We look at 11 crystals with the Heusler structure that contain gold in this table. The columns hold the heat capacity at 300 K, lattice parameter a, minimum optical phonon frequency and elastic constant C12. Every value was calculated with UPET 0.3.1 using PET-OMAD-S.

| crystal | isobaric heat capacity at 300 K (J/(K·mol of atoms)) | a (Å) | min. optical phonon at Γ (cm⁻¹) | C12 (GPa) |
|---|---|---|---|---|
| TiAlAu2 | 24.6 | 6.3729 | 78.53 | 137 |
| HfInAu2 | 25.3 | 6.6896 | 85.52 | 132 |
| ZrInAu2 | 25.2 | 6.7144 | 82.63 | 124 |
| Zn2AgAu | 25.6 | 6.2359 | 95.79 | 115 |
| ScAlAu2 | 24.8 | 6.5039 | 67.68 | 108 |
| ScInAu2 | 25.2 | 6.6821 | 72.64 | 102 |
| YAu2Sn | 25.6 | 6.9254 | 75.16 | 94 |
| LiAlAu2 | 23.7 | 6.2061 | 78.39 | 92 |
| YInAu2 | 25.4 | 6.8813 | 69.06 | 90 |
| MgScAu2 | 24.5 | 6.5980 | 63.82 | 86 |
| Li2AgAu | 23.2 | 6.1540 | 88.73 | 57 |

For YAu2Sn the lattice parameter a is 6.9254 Å. No crystal in the table goes above that. For Li2AgAu it is 6.1540 Å, and none goes below. The lattice parameter a and the heat capacity at 300 K tend to rise together in this table. A crystal with a larger lattice parameter a will most often have a higher heat capacity at 300 K. A few may break the pattern.

The trend does not hold for every pair. Compare ZrInAu2 with Zn2AgAu. The lattice parameter a of ZrInAu2 is 6.7144 Å, that of Zn2AgAu is 6.2359 Å. But the heat capacity at 300 K of ZrInAu2 is lower, at 25.2 J/(K·mol of atoms) against 25.6 J/(K·mol of atoms). Compare two groups. Group one: the 4 crystals that contain indium, with a mean lattice parameter a of 6.7419 Å. Group two: the rest, with 6.4280 Å.